For 9 crystals of two elements, I calculated the product of resistivity and mean free path, Drude plasma energy and minimum optical phonon frequency with PBEsol, using Quantum ESPRESSO. The values are collected below.

| crystal | structure | resistivity × mean free path (×10⁻¹⁶ Ω m²) | Drude plasma energy (eV) | min. optical phonon at Γ (cm⁻¹) |
|---|---|---|---|---|
| NbW2 | I4/mmm | 9.174 | 7.15 | 159.3 |
| AgMo3 | P4/mmm | 8.534 | 5.02 | 146.8 |
| TiW2 | I4/mmm | 6.574 | 6.45 | 158.3 |
| Ti2N | CdI2 type | 7.736 | 3.95 | 197.0 |
| CaSi2 | R-3m | 37.200 | 2.44 | 170.2 |
| PtIr3 | P-6m2 | 4.442 | 7.65 | 64.8 |
| MoP | WC type | 11.046 | 5.56 | 411.3 |
| TiAl | P4/mmm | 8.641 | 4.94 | 272.1 |
| In2Au | antifluorite | 11.057 | 7.44 | 117.2 |

There is a general tendency for the minimum optical phonon frequency to be lower in crystals whose Drude plasma energy is higher, with some departures. An exception is MoP: its Drude plasma energy (5.56 eV) is higher than that of CaSi2 (2.44 eV), yet its minimum optical phonon frequency (411.3 cm⁻¹) is higher than that of CaSi2 (170.2 cm⁻¹). PtIr3 shows the lowest minimum optical phonon frequency (64.8 cm⁻¹), and MoP the highest (411.3 cm⁻¹).